Here you find 8 sheets that contain indium with their energy above the bulk and mean nearest-neighbour distance, each calculated with vdW-DF-cx in SIESTA 5.4.2.

| crystal | form | energy above the bulk (J/m²) | mean nearest-neighbour distance (Å) |
|---|---|---|---|
| MgIn2Se4 | 2 layers | 0.29 | 2.6036 |
| InSe | 3 layers | 0.30 | 2.6776 |
| Zn2In2S5 | 2 layers | 0.93 | 2.4165 |
| In2Te3 | 2 layers | 0.43 | 2.9541 |
| InTe | single layer | 0.29 | 2.8288 |
| GaInSe2 | single layer | 0.25 | 2.5915 |
| In4TeSeS2 | single layer | 0.29 | 2.6114 |
| In2BiSb | single layer | 0.76 | 2.9910 |

The energy above the bulk goes up and down with no clear dependence on the mean nearest-neighbour distance. The mean nearest-neighbour distance ranges from 2.4165 Å for Zn2In2S5 up to 2.9910 Å for In2BiSb.